Distance to the site's neighbours and maximum atomic spin moment across point defects in crystals that contain phosphorus, as calculated

Each of the 10 point defects in crystals that contain phosphorus in this table has its distance to the site's neighbours and maximum atomic spin moment from an r2SCAN calculation run in the unnamed plane-wave code.

| crystal | crystal structure | defect | mean distance to neighbours (Å) | max. spin moment of an atom (μB) |
|---|---|---|---|---|
| InP | rock salt | 12.5% Fe | 2.568 | 3.379 |
| CdGeP2 | I-42d | 6.25% Si | 2.490 | 0.243 |
| Na3InP2O8 | C2/m | Si-doped, cell of 56 atoms | 1.626 | 0.583 |
| Mg2PN3 | Cmc2_1 | 6.25% Sb | 2.415 | 0.177 |
| FePS | P2_1/c | 12.5% Si | 2.304 | 1.129 |
| SrRuP2O8 | C2/m | Si-doped, cell of 36 atoms | 1.623 | 1.423 |
| ZrTiP2Cl2 | – | Bi-doped, sheet, cell of 36 atoms | 2.946 | 0.090 |
| MgPSe3 | – | 12.5% Si, sheet | 2.244 | 0.076 |
| Al2AsP | P-4m2 | Ti-doped, cell of 32 atoms | 2.447 | 0.749 |
| MnPt5P | P4/mmm | Ag-doped, cell of 28 atoms | 2.580 | 4.304 |

No other crystal in the table reaches the distance to the site's neighbours of Bi-doped ZrTiP2Cl2, 2.946 Å, and none falls below that of Si-doped SrRuP2O8, 1.623 Å. Knowing the maximum atomic spin moment of a crystal here says little about its distance to the site's neighbours.